Calculated maximum atomic spin moment and density of states near the Fermi level of chromium-doped crystals

Calculated values of the maximum atomic spin moment and density of states near the Fermi level are presented for 6 chromium-doped crystals. The calculations were carried out with the unnamed plane-wave code at the PBE level.

| crystal | crystal structure | defect | max. spin moment of an atom (μB) | DOS within 0.4 eV of the Fermi level (states/eV per atom) |
|---|---|---|---|---|
| WSiC2 | P6_3mc | Cr-doped, cell of 32 atoms | 1.27 | 0.43 |
| Ti6CN5 | Cmmm | Cr-doped, cell of 24 atoms | 1.82 | 0.41 |
| ScFeGe | P-62m | Cr-doped, cell of 27 atoms | 2.35 | 0.86 |
| V2CoNiSi2 | P-4m2 | Cr-doped, cell of 24 atoms | 2.68 | 0.64 |
| Al3FeCo4 | Im-3m | Cr-doped, cell of 32 atoms | 2.69 | 0.53 |
| MnPt3 | Cu3Au type | Cr-doped, cell of 32 atoms | 3.84 | 0.88 |

On the whole, the data show a positive tendency, with a larger maximum atomic spin moment mostly found alongside a higher density of states near the Fermi level. Comparing Cr-doped ScFeGe with Cr-doped Al3FeCo4 illustrates a departure from the trend. With a density of states near the Fermi level of 0.86 states/eV per atom against 0.53 states/eV per atom, Cr-doped ScFeGe might be expected to follow the pattern, yet its maximum atomic spin moment of 2.35 μB is smaller than the 2.69 μB found for Cr-doped Al3FeCo4. Across the table, the maximum atomic spin moment spans from 1.27 μB in Cr-doped WSiC2 up to 3.84 μB in Cr-doped MnPt3.